SIESTA 5.4.2 was used with PW91 for all entries. The table holds surface energy, mean nearest-neighbour distance, density of states near the Fermi level and work function. It covers 8 films with (010) faces.

| crystal | crystal structure | film | surface energy (J/m²) | mean nearest-neighbour distance (Å) | DOS within 0.2 eV of the Fermi level (states/eV per atom) | work function (eV) |
|---|---|---|---|---|---|---|
| CoAuSi2(010) | Pmn2_1 | 11.0 Å | 1.2 | 2.3559 | 0.376 | 4.628 |
| RuWO4(010) | Cmmm | 10.3 Å | 1.0 | 1.9569 | 0.480 | 5.054 |
| PtIrSi2(010) | P2_1/m | 3.5 Å | 1.5 | 2.3872 | 0.507 | 4.765 |
| YPt(010) | Pnma | 9.0 Å | 1.5 | 2.8570 | 0.574 | 3.115 |
| TiPdSi2(010) | Pmn2_1 | 11.8 Å | 0.8 | 2.5205 | 0.628 | 4.593 |
| NiIrGe2(010) | P2_1/m | 3.6 Å | 1.2 | 2.3948 | 0.661 | 4.670 |
| AlMo3(010) | Immm | 8.8 Å | 2.5 | 2.6503 | 0.887 | 4.463 |
| V3Ga(010) | Cmmm | 4.2 Å | 1.8 | 2.4327 | 1.107 | 4.156 |

The mean nearest-neighbour distance tends to go against the work function. Crystals whose work function is larger mostly have a mean nearest-neighbour distance that is smaller. PtIrSi2(010) and CoAuSi2(010) break this trend. PtIrSi2(010) has the larger work function of the two, 4.765 eV against 4.628 eV. Yet its mean nearest-neighbour distance is larger: 2.3872 Å against 2.3559 Å. RuWO4(010) has the largest work function in the table, at 5.054 eV. YPt(010) has the smallest, at 3.115 eV.